For 9 crystals that contain tungsten, the formation energy and minimum optical phonon frequency were computed at the PBEsol level with GPAW 26.7.0. The results are collected in the table.

```json
[
  {"crystal": "ReW3 (Immm)", "formation energy (eV/atom)": 0.05, "min. optical phonon at Γ (cm⁻¹)": 104.9},
  {"crystal": "TiW (Cmmm)", "formation energy (eV/atom)": -0.02, "min. optical phonon at Γ (cm⁻¹)": 152.3},
  {"crystal": "W6Si2Ge (P-62m)", "formation energy (eV/atom)": 0.04, "min. optical phonon at Γ (cm⁻¹)": 42.4},
  {"crystal": "WSiGe (Cmmm)", "formation energy (eV/atom)": -0.21, "min. optical phonon at Γ (cm⁻¹)": 127.3},
  {"crystal": "WC (P6_3mc)", "formation energy (eV/atom)": 0.35, "min. optical phonon at Γ (cm⁻¹)": 20.8},
  {"crystal": "NbWSi3Ge (P4mm)", "formation energy (eV/atom)": -0.44, "min. optical phonon at Γ (cm⁻¹)": 144.6},
  {"crystal": "W2GeC (P6_3/mmc)", "formation energy (eV/atom)": 0.07, "min. optical phonon at Γ (cm⁻¹)": 54.9},
  {"crystal": "NbWMo2 (Cmmm)", "formation energy (eV/atom)": -0.06, "min. optical phonon at Γ (cm⁻¹)": 98.3},
  {"crystal": "TiAl2W (P4/mmm)", "formation energy (eV/atom)": -0.14, "min. optical phonon at Γ (cm⁻¹)": 113.5}
]
```

The formation energy ranges from -0.44 eV/atom for NbWSi3Ge to 0.35 eV/atom for WC. The minimum optical phonon frequency is mostly lower where the formation energy is higher. An exception is formed by TiW and WSiGe: the formation energy of TiW (-0.02 eV/atom) is higher than that of WSiGe (-0.21 eV/atom), yet its minimum optical phonon frequency (152.3 cm⁻¹) is higher than that of WSiGe (127.3 cm⁻¹). Averaged over the 3 crystals that contain silicon, the formation energy is -0.20 eV/atom. For the other crystals the average is 0.04 eV/atom.